The table below lists the densities of states at the Fermi level of 11 crystals that contain selenium, calculated with LDA (VWN) in FLEUR MaX-R8.1. Structural relaxation was carried out separately, using PBE+D3(BJ), before the properties were calculated. The mean atomic mass in the table is not a calculated result but follows directly from the chemical formula.

```
crystal,structure,DOS at the Fermi level (states/eV per atom),mean atomic mass (u)
PtTeSe,P3m1,0.36,133.88
PtSe2,CdI2 type,0.27,117.67
PtMoTeSe3,P3m1,0.45,109.26
PtSnSe4,C2/m,0.13,104.95
HfReSe2S2,P3m1,0.60,97.79
Ti2Te3Se,P3m1,0.43,92.92
ReWSeS3,P3m1,0.52,90.87
HfWSeS3,P3m1,0.26,89.58
ReMoSe2S2,P3m1,0.51,84.04
Ti2TeSe2S,P3m1,0.56,68.89
TiSnSe2S2,P2/m,0.28,64.77
```

No clear trend links the density of states at the Fermi level to the mean atomic mass across this set.